# Computed densities of states near the Fermi level for crystals of three elements

Below are 14 crystals of three elements with their densities of states near the Fermi level, calculated with PBEsol+D3 using GPAW. The crystal structures were relaxed beforehand with r2SCAN. The mean atomic mass comes straight from the formula, not from the calculations.

```
crystal,structure,DOS within 0.2 eV of the Fermi level (states/eV per atom),mean atomic mass (u)
GaCuAu2,Heusler,0.28,131.80
BaCd2Sb2,P-3m1,0.05,121.13
Ge2SnPb,Pmn2_1,0.12,117.79
In4Ag5Sn,Cm,0.34,111.73
BaCuSn3,I4mm,0.29,111.40
In2SbP,R3m,0.05,95.59
Mg2InTl,F-43m,0.40,91.95
Ga2SbP,R3m,0.04,73.05
Mg2AlTl,F-43m,0.42,69.99
Ga3SbP2,P3m1,0.03,65.48
MgZnCu6,P4/mmm,0.30,58.87
Al5Cu4Ag,C2/m,0.21,49.70
ZnCu2O3,P-3m1,0.69,40.08
Ca2CuO3,Immm,0.12,31.95
```

The mean atomic mass does not follow the density of states near the Fermi level in any clear way. The density of states near the Fermi level is highest for ZnCu2O3 (0.69 states/eV per atom) and lowest for Ga3SbP2 (0.03 states/eV per atom).